Point defects in crystals that contain gallium: defect formation energy and maximum shift of a host atom

Below are the defect formation energy and maximum shift of a host atom of 10 point defects in crystals that contain gallium, as calculated using PET-OMAD-S in UPET.

| crystal | crystal structure | defect | defect formation energy (eV) | max. shift of a host atom (Å) |
|---|---|---|---|---|
| Ga3AlAs4 | P-4m2 | Ga vacancy (site 2 of 2), +1% biaxial strain in the (001) plane, cell of 31 atoms | 3.180 | 0.226 |
| Al2Ga4As3P3 | Pm | Ga-on-As antisite (site 2 of 3), cell of 24 atoms | 1.911 | 0.055 |
| AlGaInSb3 | Cm | Ga-on-In antisite (site 1 of 2), cell of 24 atoms | -0.068 | 0.142 |
| AlGa5As6 | P3m1 | As-on-Ga antisite (site 3 of 5), cell of 36 atoms | 1.897 | 0.101 |
| Ga2AsP | Pm | Ga vacancy (site 6 of 6), cell of 23 atoms | 3.848 | 0.216 |
| GaIn2As3 | Imm2 | Ga-on-As antisite (next to 2 Ga and 2 In), −1% biaxial strain in the (001) plane, cell of 30 atoms | 1.675 | 0.085 |
| GaIn3O6 | R3 | Cu interstitial, cell of 41 atoms | 2.823 | 0.324 |
| GaAlP2 | P3m1 | Ga vacancy (site 2 of 3), cell of 35 atoms | 4.476 | 0.212 |
| AlGa3In3Sb7 | R3m | In-on-Ga antisite (site 2 of 3), cell of 42 atoms | 0.058 | 0.157 |
| Ga8As7N | R3 | N-on-As antisite (site 2 of 3), cell of 32 atoms | 0.040 | 0.450 |

For this set of crystals, knowing the maximum shift of a host atom gives little guide to the defect formation energy. Averaged over the 3 crystals that contain phosphorus, the defect formation energy is 3.412 eV. For the others the mean is 1.372 eV. Only neutral defects are considered. Their energies assume exchange of atoms with the pure elements.